Transverse speed of sound and mean nearest-neighbour distance across a set of crystals that contain barium

The table below gives the transverse speed of sound and mean nearest-neighbour distance of 8 crystals that contain barium, calculated with PBEsol in Quantum ESPRESSO.

```
crystal,transverse speed of sound (km/s),mean nearest-neighbour distance (Å)
Ba2ScNbO6 (Fm-3m),4.01,2.1868
Ba2ZrTiO6 (Fm-3m),4.11,2.1692
Ba3MgO4 (Pm-3m),2.80,2.6677
BaAl2C2 (P-3m1),4.19,2.2689
BaClF (P4/nmm),2.09,2.8150
BaPb3Se4 (Pm-3m),1.83,3.1140
BaBrF (P4/nmm),1.89,2.8894
BaGaSnH (P3m1),2.35,2.2047
```

In most cases, going to a crystal with a larger mean nearest-neighbour distance brings a lower transverse speed of sound. The tendency does not hold everywhere. Take BaAl2C2 and Ba2ScNbO6: BaAl2C2 has the larger mean nearest-neighbour distance, 2.2689 Å against 2.1868 Å, but its transverse speed of sound of 4.19 km/s is higher than the 4.01 km/s of Ba2ScNbO6. Take Ba2ZrTiO6 and BaGaSnH. Their mean nearest-neighbour distances are close, 2.1692 Å and 2.2047 Å, while their transverse speeds of sound are clearly apart, 4.11 km/s and 2.35 km/s.